# Table of mean nearest-neighbour distance, electron affinity and minimum direct gap for films with (001) faces

Below are the mean nearest-neighbour distance, electron affinity and minimum direct gap of 14 films with (001) faces. All values were calculated with PBE, using CP2K.

```
crystal         crystal structure                     film  mean nearest-neighbour distance (Å)  electron affinity (eV)  minimum direct gap (eV)
PbCO3(001)                   Pnma                    8.6 Å                                1.545                    2.70                    3.140
ScTaO4(001)                  P2/c                    7.7 Å                                1.923                    3.46                    3.073
AlN(001)                rock salt                    4.0 Å                                2.035                    1.75                    3.246
ZnO(001)                rock salt                    8.5 Å                                2.158                    4.59                    1.920
Co2SbAsS2(001)               P2_1                   11.5 Å                                2.293                    4.58                    0.334
Sc2AlN3(001)                 Immm                    9.2 Å                                2.059                    2.34                    0.985
PbS(001)                        –  15 Å, Pb at the surface                                2.882                    3.39                    0.585
PbSe(001)               rock salt                   15.4 Å                                2.990                    3.87                    0.698
ScN(001)                rock salt                    6.8 Å                                2.201                    3.38                    0.173
Hg(001)                       bcc                    9.4 Å                                3.504                    4.25                    1.603
HfGeO4(001)                I4_1/a                    5.2 Å                                1.851                    4.16                    3.444
HfO2(001)                       –    8 Å, O at the surface                                1.981                    3.03                    4.337
BiVO4(001)                 I4_1/a                    8.8 Å                                1.846                    5.34                    2.018
CaMoO4(001)                     –    8 Å, O at the surface                                1.884                    4.23                    3.291
```

The minimum direct gap tends to fall as the mean nearest-neighbour distance rises. Compare Hg(001) with ScN(001): the mean nearest-neighbour distance is 3.504 Å and 2.201 Å, so Hg(001) has the larger mean nearest-neighbour distance. The minimum direct gap of Hg(001) (1.603 eV) is nevertheless larger than that of ScN(001) (0.173 eV).

In the table, Hg(001) has the largest mean nearest-neighbour distance, at 3.504 Å, and PbCO3(001) has the smallest mean nearest-neighbour distance, at 1.545 Å. Compare ZnO(001) and ScN(001): mean nearest-neighbour distance 2.158 Å and 2.201 Å, minimum direct gap 1.920 eV and 0.173 eV. The first pair is close, the second is not.